## Films with (11-20) faces: density of states near the Fermi level, net spin moment per atom and surface energy

For 9 films with (11-20) faces, the table gives the density of states near the Fermi level, net spin moment per atom and surface energy that VASP yields at the PBE level.

| crystal | crystal structure | film | DOS within 0.2 eV of the Fermi level (states/eV per atom) | net moment per atom (μB) | surface energy (J/m²) |
|---|---|---|---|---|---|
| MnFeSe2(11-20) | P-3m1 | 3.8 Å | 1.1 | 2.036 | 0.3 |
| FeNi(11-20) | R-3m | 3.8 Å | 1.1 | 1.790 | 2.2 |
| MnCoPb(11-20) | P6_3/mmc | 4.5 Å | 1.0 | 1.564 | 0.5 |
| CoCu(11-20) | R-3m | 7.5 Å | 1.1 | 0.845 | 1.9 |
| Co2Ni3Cu2(11-20) | R3m | 3.7 Å | 1.3 | 0.837 | 2.1 |
| NiPt(11-20) | WC type | 6.8 Å | 1.5 | 0.583 | 1.8 |
| NiPd(11-20) | R-3m | 9.4 Å | 1.7 | 0.522 | 1.7 |
| CdNiSe2(11-20) | R3m | 6.1 Å | 0.8 | 0.150 | 0.3 |
| TiWCN(11-20) | P3m1 | 5.8 Å | 0.7 | 0.057 | 3.0 |

The net spin moment per atom reaches its maximum for MnFeSe2(11-20) (2.036 μB) and its minimum for TiWCN(11-20) (0.057 μB). The surface energy does not follow the net spin moment per atom in any clear way here.